The table lists the Sommerfeld coefficient and maximum instantaneous d-shell moment of 17 crystals of space group R-3m, which we calculate with PBEsol+DMFT in w2dynamics 1.1.5 on the bands of Quantum ESPRESSO 7.5. The structures come from a prior relaxation with PBEsol. DMFT describes the paramagnet at 600 K.

```
crystal     Sommerfeld coefficient γ (mJ/(K²·mol of atoms))  max. instantaneous moment of a d shell (μB)
Co5Cu3                                               21.726                                         1.65
Ni5Cu3                                                7.735                                         1.02
Nb2AlN                                                1.705                                         1.69
Al2Co5                                               21.707                                         1.79
Nb3Co4Ag                                              5.071                                         1.75
Ti2AlN                                                1.363                                         1.55
NiAu                                                 11.628                                         1.02
CoAg                                                 46.802                                         1.81
Al2Mo5                                                1.763                                         1.76
CoCu3Pt4O8                                            4.336                                         1.17
TiNb2Co4Ag                                            4.785                                         1.75
AlGaFe3                                              11.612                                         2.06
AgRu                                                  4.257                                         1.65
MnCo                                                  7.772                                         2.22
MnFe                                                  7.712                                         2.13
VSiO2                                                 2.798                                         1.84
Ni                                                   23.525                                         1.04
```

The Sommerfeld coefficient does not follow the maximum instantaneous d-shell moment in any clear way here. The mean maximum instantaneous d-shell moment reaches 1.03 μB among the 3 crystals that contain nickel and 1.77 μB among the rest.